## A table of lattice parameter a and longitudinal speed of sound for crystals with the fcc structure

The table below lists the lattice parameter a and longitudinal speed of sound of 6 crystals with the fcc structure, all calculated with EAM in LAMMPS.

| crystal | a (Å) | longitudinal speed of sound (km/s) |
|---|---|---|
| Ru | 3.85 | 7.181 |
| Co | 3.55 | 5.406 |
| Re | 3.90 | 5.301 |
| Cu | 3.61 | 4.753 |
| Zr | 4.53 | 4.424 |
| Pb | 4.95 | 2.203 |

As a general pattern, the lattice parameter a tends to be smaller where the longitudinal speed of sound is higher. Some crystals may not follow it. Not every pair follows it. Compare Ru and Co: the longitudinal speed of sound of Ru is 7.181 km/s, that of Co is 5.406 km/s, but for the lattice parameter a we find 3.85 Å for Ru and 3.55 Å for Co, so the lattice parameter a of Ru is larger. Among these crystals, Ru has the highest longitudinal speed of sound (7.181 km/s). The lowest value, 2.203 km/s, is found for Pb.